The values in the table are not measured but calculated: maximum zone-centre phonon frequency without LO shift and minimum optical phonon frequency for 10 crystals that contain rhodium, obtained with MACE-MPA-0 in MACE 0.3.16.

```
crystal            max. phonon at Γ, no LO shift (cm⁻¹)  min. optical phonon at Γ (cm⁻¹)
PdRh (P4/mmm)                                    188.98                              141
V7Rh (Im-3m)                                     279.16                              138
TiAlNiRh (P4mm)                                  341.92                              131
FeRh2O4 (spinel)                                 574.24                              114
LaRh3B (Pm-3m)                                   412.66                              103
Rh2S3 (R-3c)                                     304.54                               94
Fe2PtRhB4 (Pm)                                   611.87                               79
LaSmPt2Rh2 (Imm2)                                213.28                               61
RhMo7 (Amm2)                                     175.94                              -96
Li2AlRhO4 (P-3m1)                                870.57                             -190
```

In this table, the maximum zone-centre phonon frequency without LO shift and the minimum optical phonon frequency show no clear relation. In this set, no crystal has a minimum optical phonon frequency above that of PdRh (141 cm⁻¹), and none has one below that of Li2AlRhO4 (-190 cm⁻¹). The table reports imaginary phonon frequencies as negative numbers. When such a negative frequency appears, we conclude that the structure, as set up here, is not stable. Keep in mind that these calculations cannot show whether every crystal listed can actually be made, and some are known only on paper.